## Results for crystals of three elements: degree of spin polarisation near the Fermi level, maximum atomic spin moment and density of states near the Fermi level

Calculations with LDA in GPAW gave the degree of spin polarisation near the Fermi level, maximum atomic spin moment and density of states near the Fermi level shown below for 10 crystals of three elements. Before these calculations, all structures had been relaxed with r2SCAN. The mean atomic mass is not a calculated result. It follows from the chemical formula.

| crystal | structure | degree of spin polarisation (%) | max. spin moment of an atom (μB) | DOS within 0.2 eV of the Fermi level (states/eV per atom) | mean atomic mass (u) |
|---|---|---|---|---|---|
| Mn5FeGe2 | Amm2 | 1 | 2.422 | 1.3 | 59 |
| HfTiCl6 | Fm-3m | 74 | 1.216 | 0.7 | 55 |
| Mn4Ga5Ni | P4/mmm | 24 | 2.436 | 0.5 | 63 |
| Cs2MoBr6 | Fm-3m | 100 | 1.549 | 0.7 | 93 |
| Ti4CrN5 | I4/m | 15 | 1.718 | 0.5 | 31 |
| Hf4CrN5 | I4/m | 18 | 2.105 | 0.5 | 84 |
| MnGa4Ir3 | Im-3m | 63 | 1.232 | 0.6 | 114 |
| HfTiBr6 | Fm-3m | 77 | 1.238 | 0.7 | 88 |
| ZrCuF6 | Fm-3m | 100 | 0.753 | 0.5 | 34 |
| In2Co3Bi2 | C2/m | 41 | 1.210 | 1.0 | 118 |

For the 3 crystals that contain manganese, the mean degree of spin polarisation near the Fermi level is 29 %, compared with 61 % for the others. Most crystals with a larger maximum atomic spin moment show a lower degree of spin polarisation near the Fermi level. The tendency does not hold for Cs2MoBr6 and In2Co3Bi2. Although Cs2MoBr6 has the larger maximum atomic spin moment, 1.549 μB against 1.210 μB, its degree of spin polarisation near the Fermi level of 100 % is higher than the 41 % of In2Co3Bi2.